Table of density of states near the Fermi level and work function for films with (100) faces that contain germanium

For 14 films with (100) faces that contain germanium, the density of states near the Fermi level and work function were calculated with PBEsol. The calculations were run in GPAW 26.7.0, and the results are collected in the table. All structures had been relaxed beforehand, with PBE.

<table>
<tr><th>crystal</th><th>crystal structure</th><th>film</th><th>DOS within 0.2 eV of the Fermi level (states/eV per atom)</th><th>work function (eV)</th></tr>
<tr><td>Rh3SiGe2(100)</td><td>–</td><td>9 Å, Si at the surface</td><td>0.61</td><td>4.95</td></tr>
<tr><td>CoNiSiGe(100)</td><td>P2_1</td><td>13.7 Å</td><td>0.46</td><td>4.75</td></tr>
<tr><td>RhGe(100)</td><td>–</td><td>9 Å, Ge at the surface</td><td>0.68</td><td>4.73</td></tr>
<tr><td>NiGe(100)</td><td>Pnma</td><td>8.1 Å</td><td>0.57</td><td>4.69</td></tr>
<tr><td>Ta5Ge2As3(100)</td><td>–</td><td>9 Å, Ge at the surface</td><td>0.64</td><td>4.68</td></tr>
<tr><td>HfPtGe2(100)</td><td>Pmn2_1</td><td>7.7 Å</td><td>0.67</td><td>4.45</td></tr>
<tr><td>WMo3Si2Ge2(100)</td><td>–</td><td>10 Å, W at the surface</td><td>0.74</td><td>4.44</td></tr>
<tr><td>TiTaSi2Ge2(100)</td><td>C2</td><td>8.6 Å</td><td>0.56</td><td>4.42</td></tr>
<tr><td>TaCo3Ir3Si3Ge2(100)</td><td>–</td><td>14 Å, Ta at the surface</td><td>0.45</td><td>4.19</td></tr>
<tr><td>ZrPtGe2(100)</td><td>Pmn2_1</td><td>8.2 Å</td><td>0.53</td><td>4.18</td></tr>
<tr><td>TiTaSiGe(100)</td><td>Pmmn</td><td>7.2 Å</td><td>0.55</td><td>4.10</td></tr>
<tr><td>ScAuGe(100)</td><td>P4/nmm</td><td>9.5 Å</td><td>0.39</td><td>3.79</td></tr>
<tr><td>SrNi2Ge2(100)</td><td>I4/mmm</td><td>4.2 Å</td><td>0.61</td><td>3.72</td></tr>
<tr><td>HfWMoSi2Ge(100)</td><td>–</td><td>8 Å, Hf at the surface</td><td>0.67</td><td>3.25</td></tr>
</table>

The largest work function in the table is found for Rh3SiGe2(100) (4.95 eV), the smallest for HfWMoSi2Ge(100) (3.25 eV). In this table, work function and density of states near the Fermi level do not appear to be related in any clear way.